Here we look at 10 point defects in crystals that contain niobium. Their maximum atomic spin moment, distance to the site's neighbours and maximum gap near the Fermi level were calculated with r2SCAN in VASP and are given in the table.

| crystal | crystal structure | defect | max. spin moment of an atom (μB) | mean distance to neighbours (Å) | max. gap near the Fermi level (eV) |
|---|---|---|---|---|---|
| NbInO4 | P2/c | Sn-doped, cell of 24 atoms | 0.230 | 2.0677 | 3.72 |
| NbCu3Se4 | P-43m | Re-doped, cell of 32 atoms | 1.250 | 2.4002 | 0.59 |
| Rb3NbO8 | I-42m | P-doped, cell of 24 atoms | 0.320 | 1.6457 | 1.66 |
| NbS2I2 | – | 25% Te, sheet | 0.398 | 2.9002 | 0.84 |
| Li3NbS4 | P-43m | 12.5% As | 0.330 | 2.7020 | 1.95 |
| NbAlO4 | C2/m | 16.7% Sn | 0.685 | 2.0516 | 3.08 |
| La2TaNbO8 | C2 | Sr-doped, cell of 24 atoms | 0.091 | 2.5632 | 4.18 |
| LiNbO2 | P6_3/mmc | 25% Ti | 0.791 | 2.0715 | 2.03 |
| Li3NbO4 | I-43m | N-doped, cell of 32 atoms | 0.514 | 2.2885 | 2.50 |
| LaNbO4 | I4_1/a | Sr-doped, cell of 24 atoms | 0.080 | 2.5684 | 4.64 |

Of the crystals in the table, NbS2I2 with 25% Te has the largest distance to the site's neighbours, at 2.9002 Å, and P-doped Rb3NbO8 has the smallest distance to the site's neighbours, at 1.6457 Å. For these crystals, the distance to the site's neighbours and the maximum atomic spin moment seem to vary independently of each other.